# Computed band gaps across crystals that contain carbon

Below are 13 crystals that contain carbon with their band gaps, as calculated in SIESTA 5.4.2 with LDA. The structures used here come from an earlier relaxation with HSE06+D3. Unlike the other columns, the mean atomic mass needs no calculation beyond the formula.

| crystal | structure | band gap (eV) | mean atomic mass (u) |
|---|---|---|---|
| H4C9N2O | C2/m | 1.28 | 9.8 |
| SiH9C3Cl | P2_1/m | 5.66 | 7.8 |
| H3C4S2NO | P-1 | 1.15 | 13.2 |
| HgH6C2 | P2_1/c | 4.24 | 25.6 |
| H4C8N | P-1 | 1.50 | 8.8 |
| HC4NCl | P-1 | 1.63 | 14.1 |
| ZnH6C2 | P2_1/c | 4.14 | 10.6 |
| H4C5 | P2_1/c | 3.06 | 7.1 |
| HC4BrN | P-1 | 1.54 | 20.4 |
| H5C5SN3 | P-1 | 1.79 | 9.9 |
| H4CSN2 | Pnma | 3.20 | 9.5 |
| MgH6C2 | P2_1/c | 3.46 | 6.0 |
| TeH6C8 | P2_1 | 2.02 | 15.3 |

The band gap ranges from 1.15 eV for H3C4S2NO up to 5.66 eV for SiH9C3Cl. For these crystals, knowing the mean atomic mass tells you little about the band gap.